We report the maximum atomic spin moment, distance to the site's neighbours and gap between filled and empty levels of 10 point defects in crystals that contain silicon, calculated at the HSE06 level with VASP 6.6.1.

| crystal | crystal structure | defect | max. spin moment of an atom (μB) | mean distance to neighbours (Å) | gap between filled and empty levels (eV) |
|---|---|---|---|---|---|
| SiN2 | Pa-3 | Se-doped, cell of 24 atoms | 0.31 | 1.968 | 1.5 |
| Si3Bi2O9 | P6_3/m | Ti-doped, cell of 28 atoms | 0.87 | 1.900 | 3.4 |
| SiC | zinc blende | 3.7% V | 1.01 | 1.956 | 1.4 |
| Cu2SiS3 | Cc | 25% V | 1.32 | 2.244 | 0.9 |
| Si | Cmcm | Mo-doped, cell of 36 atoms | 1.74 | 2.451 | 0.8 |
| SiC2N4 | Pn-3m | Ga-doped, cell of 56 atoms | 0.33 | 1.680 | 1.2 |
| ZnSiO3 | R3m | 8.33% N | 0.59 | 1.818 | 2.5 |
| Si2SnN4 | Cc | C-doped, cell of 28 atoms | 0.40 | 1.842 | 2.4 |
| SiO2 | P6_322 | H-doped, cell of 36 atoms | 0.21 | 1.781 | 2.3 |
| Sc2Si2O7 | C2/m | Mn-doped, cell of 33 atoms | 3.79 | 2.064 | 3.1 |

The data show a tendency for distance to the site's neighbours to be larger where maximum atomic spin moment is larger. Compared with Se-doped SiN2, ZnSiO3 with 8.33% N has a larger maximum atomic spin moment (0.59 μB versus 0.31 μB) and yet a smaller distance to the site's neighbours (1.818 Å versus 1.968 Å). Crystals that contain nitrogen (3 in total) have a mean distance to the site's neighbours of 1.830 Å, against 2.031 Å for the others.